## Computed band gap and lattice parameter a for a set of crystals of space group P-4m2 that contain phosphorus

This table collects the band gap and lattice parameter a of 9 crystals of space group P-4m2 that contain phosphorus. The values come from AM05 calculations carried out in SIESTA. The mean atomic mass is not a computed result. It follows from the chemical formula.

```
crystal    mean atomic mass (u)  band gap (eV)  a (Å)
In2SbP                       96          0.000  4.415
In4AsP3                      78          0.378  4.227
Al2SbP                       52          0.621  4.129
Ga2SbP                       73          0.169  4.114
YGaP2                        55          0.152  4.074
AlInP2                       51          1.419  4.031
Al2GaInP4                    45          1.566  3.954
GaAlP2                       40          1.534  3.879
GaBP2                        36          0.263  3.491
```

Crystals with a higher mean atomic mass tend to have a larger lattice parameter a as well. An exception is Ga2SbP. With a higher mean atomic mass than Al2SbP (73 u and 52 u), it has the smaller lattice parameter a (4.114 Å and 4.129 Å).

In the series Al2SbP 4.129 Å, Ga2SbP 4.114 Å, In2SbP 4.415 Å, only one element changes, moving down its group, but the lattice parameter a neither rises nor falls throughout. The largest lattice parameter a in the table belongs to In2SbP (4.415 Å), the smallest to GaBP2 (3.491 Å). For the 5 entries that contain gallium, the mean lattice parameter a comes to 3.902 Å. For the rest it is 4.200 Å.

AM05 usually underestimates band gaps relative to measurement.